The table below gives the maximum atomic spin moment, density of states near the Fermi level and degree of spin polarisation near the Fermi level of 11 crystals that contain oxygen, calculated with PBE in Quantum ESPRESSO. Not all of the crystals considered here are necessarily obtainable in practice, as calculations of this kind cannot show that. Some are purely hypothetical.

```
crystal,structure,max. spin moment of an atom (μB),DOS within 0.2 eV of the Fermi level (states/eV per atom),degree of spin polarisation (%)
SrRuNO2,P4/mmm,0.33,0.58,18.66
FeO,rock salt,3.46,0.66,99.55
HfFe2PbO6,R32,2.91,0.57,43.68
VCrS2O2,Cmmm,2.13,0.43,62.86
BaLaCo2O6,P4/mmm,1.77,0.82,74.60
Sr2HfRuO6,C2/m,1.09,0.28,99.28
HfTi2PbO6,R32,0.51,0.45,52.93
VO,rock salt,1.62,1.24,63.21
Ba2TaFeO6,P4/mmm,3.42,0.22,61.78
Ba2NbFeO6,Pmm2,3.42,0.22,56.98
Fe2SeI2O,P4mm,2.20,0.96,28.92
```

At 99.55 %, the degree of spin polarisation near the Fermi level of FeO is the highest in the table. The degree of spin polarisation near the Fermi level of SrRuNO2, at 18.66 %, is the lowest. Judged from this table, degree of spin polarisation near the Fermi level and maximum atomic spin moment are not related in any obvious manner. A nearly identical degree of spin polarisation near the Fermi level need not mean a similar maximum atomic spin moment, as VCrS2O2 (62.86 %, 2.13 μB) and Ba2TaFeO6 (61.78 %, 3.42 μB) show.